Computed surface energy, density of states near the Fermi level, work function and mean nearest-neighbour distance, films with (100) faces

For 10 films with (100) faces I calculated the surface energy, density of states near the Fermi level, work function and mean nearest-neighbour distance with PBEsol, using VASP. The results are in the table.

```
crystal          crystal structure    film  surface energy (J/m²)  DOS within 0.2 eV of the Fermi level (states/eV per atom)  work function (eV)  mean nearest-neighbour distance (Å)
WSO(100)                      Cmmm  13.8 Å                    0.9                                                       0.61                4.76                                 2.08
HfWO4(100)                    Cmmm   6.8 Å                    0.8                                                       0.31                4.47                                 1.94
CaSi(100)                     Cmcm  13.5 Å                    1.1                                                       0.54                3.52                                 2.73
CaGaN(100)                  P4/nmm   8.8 Å                    1.2                                                       0.20                3.20                                 2.00
NbCoNiSi2(100)               I-4m2   3.6 Å                    2.6                                                       1.15                4.61                                 2.28
FeNi(100)                     Pmmn   7.5 Å                    2.7                                                       1.07                4.28                                 2.39
CuPd3(100)                  I4/mmm   7.6 Å                    1.9                                                       1.37                5.10                                 2.64
Ni3Mo(100)                    Pmmn   4.2 Å                    2.5                                                       0.84                5.12                                 2.40
Ti2Mo2CN(100)                 Imm2   4.2 Å                    2.1                                                       0.93                3.63                                 2.03
V3Co2RuSi3(100)               Imm2   7.7 Å                    2.1                                                       0.86                4.49                                 2.27
```

The density of states near the Fermi level ranges from 0.20 states/eV per atom for CaGaN(100) to 1.37 states/eV per atom for CuPd3(100). Sorting by surface energy roughly sorts by density of states near the Fermi level too, since higher surface energies tend to come with higher densities of states near the Fermi level. Ni3Mo(100) and CuPd3(100) go against this. Ni3Mo(100) has the higher surface energy of the two, 2.5 J/m² compared with 1.9 J/m², but its density of states near the Fermi level, 0.84 states/eV per atom, is lower than the 1.37 states/eV per atom of CuPd3(100).